This table gives volume per atom and density for 12 crystals of two elements. None of these values are measured. They come from PBE calculations carried out in VASP. The mean atomic mass is included for reference. It is fixed by the formula, not computed.

| crystal | structure | mean atomic mass (u) | volume per atom (Å³) | density (g/cm³) |
|---|---|---|---|---|
| Ta2Sn | cubic Laves | 160.20 | 20.7 | 12.9 |
| GaW2 | fluorite | 145.80 | 17.6 | 13.8 |
| Ba3Co | Cu3Au type | 117.73 | 40.0 | 4.9 |
| CeAs | rock salt | 107.52 | 26.4 | 6.8 |
| CuI | zinc blende | 95.22 | 28.1 | 5.6 |
| Zr4Ag | F-43m | 94.55 | 27.0 | 5.8 |
| In2O | I4/mmm | 81.88 | 27.0 | 5.0 |
| Ge2Cl | antifluorite | 60.24 | 24.1 | 4.1 |
| KBr | rock salt | 59.50 | 37.8 | 2.6 |
| InO3 | Cu3Au type | 40.70 | 10.5 | 6.4 |
| Ti2C | rutile | 35.91 | 13.2 | 4.5 |
| BeH | P6_3/mmc | 5.01 | 6.2 | 1.4 |

Crystals with a higher density mostly have a higher mean atomic mass as well, though this is a tendency and not a strict rule. The trend does not hold for InO3 and Ba3Co. The density is 6.4 g/cm³ for InO3 and 4.9 g/cm³ for Ba3Co, while the mean atomic mass is 40.70 u and 117.73 u respectively, so the mean atomic mass of InO3 is lower.

Ba3Co has the heavier atoms, yet it is the less dense of the two. This is because its volume per atom is larger, 40.0 Å³ compared with 10.5 Å³ for InO3, which more than offsets the higher mass. Likewise, Ti2C has a higher density than KBr (4.5 g/cm³ and 2.6 g/cm³), but its mean atomic mass is lower than that of KBr: 35.91 u for Ti2C compared with 59.50 u for KBr. Comparing KBr with Ti2C, the larger volume per atom of KBr (37.8 Å³, against 13.2 Å³) explains why it is less dense despite its heavier atoms. The density is highest for GaW2 (13.8 g/cm³) and lowest for BeH (1.4 g/cm³).

Keep in mind that volumes from PBE tend to be slightly larger than measured ones, which makes the densities slightly too low.